### Minimum direct gaps for a set of crystals of four elements

The following table contains calculated values of the minimum direct gaps for 7 crystals of four elements. The calculations were carried out in SIESTA with PBE. Prior to these calculations, all structures were relaxed with r2SCAN. The values of the mean atomic mass follow directly from the chemical formula and are not calculated results.

| crystal | structure | minimum direct gap (eV) | mean atomic mass (u) |
|---|---|---|---|
| NaScW2O8 | I-4 | 3.238 | 47.0 |
| NaZr2BiO6 | P4mm | 2.802 | 51.0 |
| ZnAlInO4 | Imma | 2.241 | 38.7 |
| Ba2ScTaO6 | Amm2 | 1.653 | 59.7 |
| Ba4CaSn5O15 | P4/mmm | 1.275 | 56.9 |
| SiGeSn4N8 | Pm | 0.938 | 49.1 |
| Y3Sc2AlN6 | Cm | 0.518 | 39.0 |

NaScW2O8 is found to have the largest minimum direct gap in the table (3.238 eV), while Y3Sc2AlN6 has the smallest (0.518 eV). The minimum direct gap and the mean atomic mass do not appear to be related in any clear way here.